Using the unnamed code and PBEsol, we calculated the mean nearest-neighbour distance, work function, surface energy and net spin moment per atom for 9 films that contain boron, and the table shows the results.

```
crystal	crystal structure	film	mean nearest-neighbour distance (Å)	work function (eV)	surface energy (J/m²)	net moment per atom (μB)
Co3B(100)	Pnma	7.6 Å	1.98	4.81	3.2	0.90
VMnB2(010)	Amm2	6.0 Å	1.94	4.63	4.2	0.19
FeNi3B4(010)	Amm2	7.1 Å	1.90	5.03	2.8	0.13
FeCoB(110)	Fmmm	7.1 Å	2.02	4.57	3.0	1.01
Fe2MoB4(001)	Immm	6.2 Å	1.94	4.66	2.8	0.45
FeCoB2(100)	Pmn2_1	6.0 Å	1.92	5.15	3.4	0.29
CeB6(111)	Pm-3m	7.1 Å	1.80	4.25	1.8	0.07
CrB(001)	Cmcm	14.5 Å	1.94	4.82	4.3	0.13
Fe2CoNiB2(110)	Fmm2	5.3 Å	2.03	4.63	2.9	0.92
```

A larger net spin moment per atom mostly comes with a larger mean nearest-neighbour distance. Compare FeCoB2(100) with CrB(001). FeCoB2(100) has a larger net spin moment per atom, 0.29 μB against 0.13 μB, and still its mean nearest-neighbour distance, at 1.92 Å, is smaller than that of CrB(001), at 1.94 Å. On average, the net spin moment per atom is 0.78 μB for the 4 crystals that contain cobalt and 0.19 μB for the others.